Crystals of space group P3_221: density, minimum direct gap and lattice parameter a

For 6 crystals of space group P3_221, the density, minimum direct gap and lattice parameter a were calculated with PBE+D3 using SIESTA 5.4.2, and the results are given below.

```
crystal  density (g/cm³)  minimum direct gap (eV)  a (Å)
HgO                 11.2                     0.72   3.59
HgTe                 8.9                     0.48   4.52
Se                   5.3                     0.38   4.07
GeO2                 4.3                     2.96   4.96
SiO2                 2.7                     6.06   4.86
S                    2.3                     1.97   4.27
```

At 4.96 Å, the lattice parameter a of GeO2 is the largest in the table. The smallest is that of HgO, at 3.59 Å. Where the lattice parameter a is larger, the minimum direct gap is mostly larger too. HgTe and HgO go against this tendency. The lattice parameter a of HgTe is larger (4.52 Å against 3.59 Å), yet its minimum direct gap is smaller: 0.48 eV against 0.72 eV.